Density and mean nearest-neighbour distance of crystals of space group Ima2

These are calculated values, not measured ones: density and mean nearest-neighbour distance for 8 crystals of space group Ima2, computed with PBEsol using GPAW. The mean atomic mass follows from the formula alone and was not computed.

| crystal | density (g/cm³) | mean atomic mass (u) | mean nearest-neighbour distance (Å) |
|---|---|---|---|
| In2AsP | 5.23 | 84 | 2.5672 |
| TiCrCuTe4 | 6.55 | 96 | 2.5535 |
| TaReSi | 14.80 | 132 | 2.5166 |
| TaRuSi | 11.91 | 103 | 2.5008 |
| GaAlAs2 | 4.45 | 62 | 2.4604 |
| TiCrCuSe4 | 5.77 | 68 | 2.3822 |
| TiCrCuS4 | 4.10 | 42 | 2.2647 |
| FeCoB | 8.06 | 42 | 2.1106 |

There is a tendency for the density to be higher where the mean atomic mass is higher. Compare In2AsP with FeCoB: at 84 u against 42 u, the mean atomic mass of In2AsP is higher, while its density of 5.23 g/cm³ is lower than the 8.06 g/cm³ of FeCoB.

In2AsP is less dense than FeCoB even though its atoms are heavier. The reason is the volume per atom: 26.63 Å³ for In2AsP against 8.63 Å³ for FeCoB. Density is mean atomic mass divided by volume per atom, so the extra volume more than cancels the extra mass. The density ranges from 4.10 g/cm³ for TiCrCuS4 up to 14.80 g/cm³ for TaReSi. Replacing one element by the next one down its group increases the density at each step: TiCrCuS4 4.10 g/cm³, TiCrCuSe4 5.77 g/cm³, TiCrCuTe4 6.55 g/cm³.